### Mean nearest-neighbour distance and minimum direct gap of crystals that contain scandium

The table below lists the mean nearest-neighbour distance and minimum direct gap of 11 crystals that contain scandium. I calculate all values with PBEsol in GPAW 26.7.0.

| crystal | structure | mean nearest-neighbour distance (Å) | minimum direct gap (eV) |
|---|---|---|---|
| LuScF6 | P-3m1 | 2.1298 | 6.0 |
| ScAlO3 | R32 | 1.9593 | 4.5 |
| Sc3AlO6 | R3 | 1.9757 | 4.5 |
| ScAl5N6 | R3 | 1.9101 | 3.8 |
| ScAgO2 | P6_3/mmc | 2.0651 | 2.7 |
| ScInO3 | P3m1 | 2.1107 | 2.2 |
| ScAgO2 | R3m | 2.1016 | 1.9 |
| YSc4InN6 | C2/m | 2.2213 | 1.4 |
| Sc2S3 | C2/m | 2.4930 | 1.2 |
| Sc4AlN5 | I4/m | 2.1549 | 1.1 |
| Sc2Ti2S7 | C2/m | 2.3338 | 0.6 |

I see a tendency for the minimum direct gap to be smaller in crystals whose mean nearest-neighbour distance is larger. Against this tendency, LuScF6 has a larger mean nearest-neighbour distance than ScAl5N6 (2.1298 Å against 1.9101 Å) and yet a larger minimum direct gap (6.0 eV against 3.8 eV).